## Crystals of space group P4/mmm that contain iodine: calculated effective hole mass, bulk modulus, shear modulus and elastic constant C11

For 13 crystals of space group P4/mmm that contain iodine we calculated the effective hole mass, bulk modulus, shear modulus and elastic constant C11 with PBEsol, using VASP. The results are collected in the table below.

```
crystal     hole mass (mₑ)  bulk modulus (GPa)  shear modulus (GPa)  C11 (GPa)
K2PtI4                1.98                 9.9                    5         24
K2IBr                 1.04                13.4                    7         22
CaLi4Se2I2            0.61                25.2                   11         40
SrLi4Se2I2            0.66                24.4                   11         43
K3I2Br                0.81                15.8                    7         38
BaLi4Se2I2            0.72                23.5                   10         45
K4HI3                 8.24                12.1                    6         20
Na4SrSe2I2            0.86                18.2                    5         25
Cs3I2Br               1.02                13.6                    8         27
Tl2IBr                0.29                19.2                    7         29
RbKIBr                1.12                12.8                    6         22
Rb3I2Br               0.90                14.6                    8         32
LaSc2S4I              0.61                54.2                   14         89
```

Sorting by bulk modulus and by effective hole mass gives broadly opposite orders, since crystals with a higher bulk modulus tend to have a smaller effective hole mass. A counterexample: SrLi4Se2I2 (bulk modulus 24.4 GPa, effective hole mass 0.66 mₑ) and Tl2IBr (bulk modulus 19.2 GPa, effective hole mass 0.29 mₑ). The bulk modulus of SrLi4Se2I2 is higher, yet its effective hole mass is larger.

Calculations of this kind do not tell us whether all of these crystals can be made, and some of them exist only on paper.